### Crystals that contain germanium: calculated minimum direct gaps

In the table, calculated values of the minimum direct gaps are given for 17 crystals that contain germanium. The calculations were performed with GPAW 26.7.0 at the HSE06@PBE level. The crystal structures had been relaxed beforehand with LDA. The mean atomic mass was determined from the formula of each crystal, not from the calculations.

| crystal | minimum direct gap (eV) | mean atomic mass (u) |
|---|---|---|
| Si2GeO6 (C222) | 6.768 | 24.98 |
| SiGeO4 (P2_1) | 6.258 | 27.45 |
| MgGeO3 (R-3) | 6.151 | 28.99 |
| GeO2 (P3_221) | 5.508 | 34.88 |
| Si4GePbN8 (R3m) | 2.393 | 36.02 |
| ZrGeO4 (P-4m2) | 2.714 | 37.98 |
| Ge2SnO6 (C222) | 4.572 | 40.00 |
| ZrGeO3 (Amm2) | 4.241 | 42.37 |
| Ge5SnN8 (R-3m) | 2.778 | 42.42 |
| GeS2 (I-42d) | 3.684 | 45.58 |
| HfSi2GeSn2N8 (Pm) | 2.935 | 46.91 |
| KGe3P3 (Pmc2_1) | 2.056 | 49.99 |
| SiGe (R-3m) | 1.585 | 50.36 |
| SiGeSe2S2 (C2) | 2.645 | 53.80 |
| In2Cd3GeO8 (Cm) | 1.511 | 54.82 |
| RuGe (P2_13) | 0.314 | 86.85 |
| Zn4Si3GeSb8 (P-4) | 0.855 | 87.03 |

The minimum direct gap ranges from 0.314 eV for RuGe to 6.768 eV for Si2GeO6. The mean atomic mass and the minimum direct gap are found to change in opposite directions in most cases. A departure from this tendency is seen for GeS2 and Si4GePbN8. Although the mean atomic mass of GeS2 (45.58 u) is higher than that of Si4GePbN8 (36.02 u), its minimum direct gap is larger, at 3.684 eV against 2.393 eV. Averaged over the 8 crystals that contain oxygen, the minimum direct gap is 4.715 eV. For the remaining crystals, the average is 2.138 eV.